Crystals of three elements: effective hole mass and electronic permittivity

Take 8 crystals of three elements. Their effective hole mass and electronic permittivity were worked out with PBEsol in VASP, and that is what the table shows.

```
crystal,structure,hole mass (mₑ),electronic relative permittivity
Li3HF2,C2/c,2.35,2.49
BaSrO4,Cmmm,2.51,3.53
YAlO3,R3m,3.48,3.86
K4TiSe4,P-43m,2.99,4.04
Sc3GaO6,R3,1.34,4.75
ScIn3O6,Cm,2.25,4.81
ZnSiN2,Pna2_1,1.18,5.16
NbBiO4,Cmmm,0.36,7.92
```

If you run down the column, YAlO3 has the largest effective hole mass at 3.48 mₑ, and NbBiO4 has the smallest at 0.36 mₑ. If you sort by effective hole mass, the electronic permittivities tend to drop as you go, so a larger effective hole mass mostly goes with a lower electronic permittivity. An exception is YAlO3: its effective hole mass is larger than that of Li3HF2 (3.48 mₑ against 2.35 mₑ), yet its electronic permittivity is higher (3.86 against 2.49).